### Densities of states near the Fermi level of crystals of space group P-6m2

The following 9 crystals of space group P-6m2 are listed with their densities of states near the Fermi level, as calculated with LDA in the program CP2K. The geometries come from an earlier relaxation with r2SCAN. The column for mean atomic mass is derived from the formula rather than from the calculations.

```
crystal	DOS within 0.2 eV of the Fermi level (states/eV per atom)	mean atomic mass (u)
InNi3Bi	0.65	100.0
InNi4Bi	0.76	93.1
ScCu2IN2	0.78	54.5
Ti4InGeC2	0.41	50.4
In2CuGeO6	0.51	46.2
MgTi4InC2	0.61	44.3
TiMoN2	0.51	43.0
ScGa3C3	0.57	41.5
Sc2AlP3	0.19	35.0
```

There is a tendency for a higher density of states near the Fermi level to go with a higher mean atomic mass. ScGa3C3 and Ti4InGeC2 go against this tendency. The density of states near the Fermi level of ScGa3C3 is higher (0.57 states/eV per atom against 0.41 states/eV per atom), while its mean atomic mass is lower: 41.5 u against 50.4 u.